# Films with (010) faces: minimum direct gap and electron affinity

The table lists 9 films with (010) faces with their minimum direct gap and electron affinity. I calculated all values with HSE06 in VASP.

| crystal | crystal structure | film | minimum direct gap (eV) | electron affinity (eV) |
|---|---|---|---|---|
| Ag2SnTe2Se(010) | Cmc2_1 | 20.1 Å | 0.884 | 4.50 |
| Sr2ZnBiP(010) | P2_1/m | 8.9 Å | 1.329 | 3.01 |
| Cu2SiSeS2(010) | Imm2 | 16.5 Å | 1.449 | 3.84 |
| Al3Ga3Sb2As3P(010) | Cm | 12.3 Å | 1.772 | 3.92 |
| ZnGaAgSe3(010) | Cm | 10.0 Å | 2.341 | 3.88 |
| SrZnO2(010) | Pnma | 8.3 Å | 2.938 | 2.06 |
| Mg2CdSeS2(010) | Cmc2_1 | 10.7 Å | 3.383 | 3.40 |
| Li2O(010) | Pnma | 6.2 Å | 3.766 | 0.99 |
| SrN6(010) | Fddd | 11.5 Å | 4.963 | 1.58 |

The largest electron affinity in the table belongs to Ag2SnTe2Se(010), at 4.50 eV, and the smallest to Li2O(010), at 0.99 eV. The electron affinity and the minimum direct gap tend to move in opposite directions in this table. ZnGaAgSe3(010) and Sr2ZnBiP(010) do not fit the tendency. With 3.88 eV against 3.01 eV, ZnGaAgSe3(010) has the larger electron affinity, while its minimum direct gap of 2.341 eV is larger than the 1.329 eV of Sr2ZnBiP(010). Averaged over the 4 crystals that contain selenium, the electron affinity is 3.90 eV, against 2.31 eV for the rest.